Crystals of space group Fd-3m and their volume per atom and density

We calculated the volume per atom and density of 8 crystals of space group Fd-3m at the PBE level with VASP. The values are listed in the table below. We note that the mean atomic mass follows from the composition and was not computed.

| crystal | mean atomic mass (u) | volume per atom (Å³) | density (g/cm³) |
|---|---|---|---|
| Si3N4 | 20.04 | 8.43 | 3.95 |
| NiGe | 65.66 | 13.77 | 7.92 |
| Ru | 101.07 | 14.66 | 11.45 |
| PdGe | 89.53 | 16.35 | 9.09 |
| Pt | 195.08 | 16.69 | 19.41 |
| TiGe | 60.25 | 16.72 | 5.98 |
| PtGe | 133.86 | 16.74 | 13.28 |
| SiCl | 31.77 | 18.57 | 2.84 |

The volume per atom ranges from 8.43 Å³ for Si3N4 to 18.57 Å³ for SiCl. Within this set, the volume per atom shows no systematic dependence on the mean atomic mass. The volume per atom rises steadily on going down the group in the series NiGe 13.77 Å³, PdGe 16.35 Å³, PtGe 16.74 Å³.